Using VASP with PBEsol, we computed the mean nearest-neighbour distances of 9 crystals that contain zinc. The table summarizes the results. The mean atomic mass is not a calculated result but follows from the formula.

```
crystal      structure  mean nearest-neighbour distance (Å)  mean atomic mass (u)
ZnHgTeSe            P2                               2.5507                   118
ZnSnSe2             Pm                               2.5293                    86
ZnCu2PbS4       Pmn2_1                               2.3160                    66
ZnCu2SnSeS3         P1                               2.3152                    61
ZnCu3S4          P-43m                               2.2382                    48
Ba2ZnCuO4       P4/mmm                               2.0526                    58
ZnCu2SnO4          I-4                               2.0010                    47
Zn3GaInO6          R3m                               1.9747                    43
ZnCuW2O8            P2                               1.8805                    52
```

In this set, the mean nearest-neighbour distance is largest for ZnHgTeSe (2.5507 Å) and smallest for ZnCuW2O8 (1.8805 Å). Crystals with a higher mean atomic mass tend to have a larger mean nearest-neighbour distance as well. Compare ZnCuW2O8 and ZnCu2SnO4: ZnCuW2O8 has the higher mean atomic mass, 52 u against 47 u, yet its mean nearest-neighbour distance of 1.8805 Å is smaller than the 2.0010 Å found for ZnCu2SnO4. Some of these crystals exist only on paper, and calculations like these cannot tell which ones can be made.